For 9 point defects in crystals that contain germanium, the table gives the maximum gap near the Fermi level and maximum atomic spin moment. These values come from calculations with PW91, carried out in GPAW 26.7.0. Before these calculations, the structures had been relaxed with a different method, PBE.

| crystal | crystal structure | defect | max. gap near the Fermi level (eV) | max. spin moment of an atom (μB) |
|---|---|---|---|---|
| GeSn3O8 | Pmm2 | Sn vacancy (site 6 of 6), cell of 23 atoms | 0.499 | 0.452 |
| SiGe2SnO8 | Cmm2 | Ge vacancy (site 1 of 2), cell of 23 atoms | 1.664 | 0.424 |
| Si4GeSnN8 | Pm | Si vacancy (site 4 of 4), cell of 27 atoms | 1.355 | 0.366 |
| SiGeO4 | C222_1 | 12.5% N | 2.673 | 0.296 |
| GeO2 | C2 | Sb-doped, cell of 24 atoms | 1.374 | 0.186 |
| SiGe5N8 | Pm | Ge vacancy (site 1 of 5), cell of 27 atoms | 1.443 | 0.376 |
| GeSnTeS | R3m | Al-doped, cell of 28 atoms | 0.354 | 0.123 |
| HfGeO4 | P6_3mc | Bi-doped, cell of 36 atoms | 3.555 | 0.155 |
| Mg4SiGeO8 | P3m1 | 25% Ag | 2.259 | 0.443 |

No crystal in the table exceeds the Sn vacancy in GeSn3O8 in maximum atomic spin moment, which reaches 0.452 μB there, and none falls below Al-doped GeSnTeS, at 0.123 μB. Between the maximum atomic spin moment and the maximum gap near the Fermi level there is no clear relation in this table. If we separate out the 5 crystals that contain silicon, their mean maximum atomic spin moment is 0.381 μB, against 0.229 μB for the rest.